## Films with (001) faces: computed surface energy and mean nearest-neighbour distance

For 8 films with (001) faces we compute the surface energy and mean nearest-neighbour distance with PBEsol in Quantum ESPRESSO 7.5. The table gives the values.

| crystal | crystal structure | film | surface energy (J/m²) | mean nearest-neighbour distance (Å) |
|---|---|---|---|---|
| Pb3SeS2(001) | Immm | 19.0 Å | 0.5 | 2.86 |
| PdF2(001) | rutile | 6.9 Å | 0.6 | 2.01 |
| Sb2O3(001) | Pccn | 5.4 Å | 0.7 | 1.99 |
| Zn(001) | fcc | 3.8 Å | 1.1 | 2.70 |
| SnO2(001) | Pa-3 | 5.1 Å | 1.5 | 2.01 |
| YNbO4(001) | P2_1 | 10.6 Å | 1.8 | 2.01 |
| Pd(001) | fcc | 5.9 Å | 1.9 | 2.72 |
| Ni4Mo(001) | I4/m | 5.3 Å | 3.0 | 2.41 |

Among the crystals, Ni4Mo(001) reaches the highest surface energy with 3.0 J/m², while Pb3SeS2(001) shows the lowest surface energy with 0.5 J/m². Comparing the surface energy with the mean nearest-neighbour distance, we see no consistent pattern.